**Computed density, volume per atom and density of states near the Fermi level for crystals of space group P6_3/mmc that contain carbon**

Listed below are the density, volume per atom and density of states near the Fermi level of 8 crystals of space group P6_3/mmc that contain carbon, as calculated with rev-vdW-DF2 using CP2K. The mean atomic mass is given for reference and is derived from the chemical formula alone.

| crystal | density (g/cm³) | volume per atom (Å³) | DOS within 0.2 eV of the Fermi level (states/eV per atom) | mean atomic mass (u) |
|---|---|---|---|---|
| Hf2AlC | 10.000 | 16.4 | 0.29 | 99 |
| Zr2AlC | 5.257 | 17.5 | 0.34 | 55 |
| Ti2AlC | 4.023 | 13.9 | 0.35 | 34 |
| Ti2GeC | 5.578 | 13.4 | 0.41 | 45 |
| TaC | 12.319 | 13.0 | 0.42 | 96 |
| NbC | 6.568 | 13.3 | 0.46 | 52 |
| AlC | 2.797 | 11.6 | 0.55 | 19 |
| V2AlC | 4.888 | 12.0 | 0.57 | 35 |

The densities and mean atomic masses in the table are broadly correlated: crystals with a higher density mostly show a higher mean atomic mass. An exception to this trend is Ti2GeC: its density is higher than that of Zr2AlC (5.578 g/cm³ vs 5.257 g/cm³), yet its mean atomic mass is lower (45 u vs 55 u). Since density is the mean atomic mass divided by the volume per atom, the lower density of Zr2AlC relative to Ti2GeC results from the larger volume taken up by its atoms (17.5 Å³ against 13.4 Å³), despite their greater mass. The density increases steadily in the series Ti2AlC 4.023 g/cm³, Zr2AlC 5.257 g/cm³, Hf2AlC 10.000 g/cm³, where a single element is replaced by successively heavier members of its group.